For 12 films with (110) faces, electron affinity and ionisation energy were calculated with PBEsol using PySCF 2.15.1. The results are given below. Prior to these calculations, all structures were relaxed with PBE.

```
crystal,crystal structure,film,electron affinity (eV),ionisation energy (eV)
BaTe(110),rock salt,17.5 Å,2.19,3.4
InSb(110),zinc blende,11.7 Å,4.01,4.5
PbSe(110),rock salt,15.4 Å,4.43,4.5
Al5Sb2As3(110),–,"10 Å, Sb at the surface",4.47,4.7
Al3SbAs2(110),–,"12 Å, Sb at the surface",4.25,4.7
AlCuTe2(110),I-42d,8.6 Å,4.07,5.0
AlAs(110),zinc blende,8.1 Å,4.35,5.4
AlP(110),zinc blende,9.7 Å,4.80,5.7
CdSe(110),zinc blende,13.2 Å,4.71,5.7
BP(110),zinc blende,8.0 Å,5.25,5.8
CdS(110),zinc blende,10.5 Å,4.53,6.0
TiSnS4(110),Imma,10.2 Å,5.41,6.2
```

The data show a tendency for a higher ionisation energy to go with a larger electron affinity. Compare AlCuTe2(110) (ionisation energy 5.0 eV, electron affinity 4.07 eV) with PbSe(110) (ionisation energy 4.5 eV, electron affinity 4.43 eV). Here the crystal with the higher ionisation energy has the smaller electron affinity. Ionisation energy ranges from 3.4 eV for BaTe(110) to 6.2 eV for TiSnS4(110).